Calculated effective electron mass, density and effective hole mass for crystals that contain bismuth

Calculated with r2SCAN in the unnamed code, the effective electron mass, density and effective hole mass of 10 crystals that contain bismuth are collected in the table below.

```
crystal     structure  electron mass (mₑ)  density (g/cm³)  hole mass (mₑ)
LaBiTeO2         I4mm               0.206             7.90           0.604
LiBiTeO6         Imma               0.367             5.26           3.177
CdBi2O6        Pmn2_1               0.379             8.17           2.467
Sc2TaBiO8         I-4               1.336             7.41           1.977
TaPb2BiO6        I4/m               0.412             9.98           0.449
LiMoBiO6         Imma               0.992             4.76           3.388
In3BiS6        P2_1/m               0.487             5.15           3.372
CaBiAsO6         P312               0.455             5.92           3.919
Tl2BiSbTe4       C2/m               0.122             7.43           0.138
Ba2TaBiO6       Fm-3m               0.772             7.93           0.359
```

With 9.98 g/cm³, TaPb2BiO6 has the highest density listed, while LiMoBiO6 has the lowest at 4.76 g/cm³. Crystals with a higher density mostly have a smaller effective hole mass. Not every pair follows this. For CdBi2O6, the density is higher than for Tl2BiSbTe4 (8.17 g/cm³ against 7.43 g/cm³), but the effective hole mass is larger (2.467 mₑ against 0.138 mₑ). A similar density does not imply a similar effective hole mass: Sc2TaBiO8 and Tl2BiSbTe4 have 7.41 g/cm³ and 7.43 g/cm³, but 1.977 mₑ and 0.138 mₑ.